### Crystals that contain magnesium: cohesive energies

I ran Hartree-Fock calculations in VASP 6.6.1 on 13 crystals that contain magnesium, and the table below collects their cohesive energies. The crystal structures were relaxed beforehand with r2SCAN. The column for mean atomic mass is derived from each formula, not computed.

```
crystal   structure  cohesive energy (eV/atom)  mean atomic mass (u)
MgBeC4         Cmmm                        3.8                    14
MgCN2          R-3m                        3.4                    16
MgC2           C2/m                        3.6                    16
MgC2       P4_2/mnm                        3.7                    16
MgO        wurtzite                        3.6                    20
MgP2O6         C2/m                        3.1                    20
Mg2AsN3      Cmc2_1                        2.1                    28
MgAs2O6        C2/m                        2.1                    30
MgSb2O6        C2/m                        2.1                    40
MgSe      NiAs type                        2.4                    52
MgInAsSe        R3m                        2.0                    73
MgTe      NiAs type                        1.8                    76
MgCdTe2       P-3m1                        1.3                    98
```

The highest cohesive energy in the table belongs to MgBeC4, at 3.8 eV/atom, and the lowest to MgCdTe2, at 1.3 eV/atom. The mean atomic mass and the cohesive energy tend to move in opposite directions in this table.

I note an exception in MgSe and Mg2AsN3. The mean atomic mass is 52 u for MgSe and 28 u for Mg2AsN3, and the cohesive energy is 2.4 eV/atom and 2.1 eV/atom, so the cohesive energy of MgSe is higher. The 4 crystals that contain carbon have a mean cohesive energy of 3.6 eV/atom. The others average 2.3 eV/atom.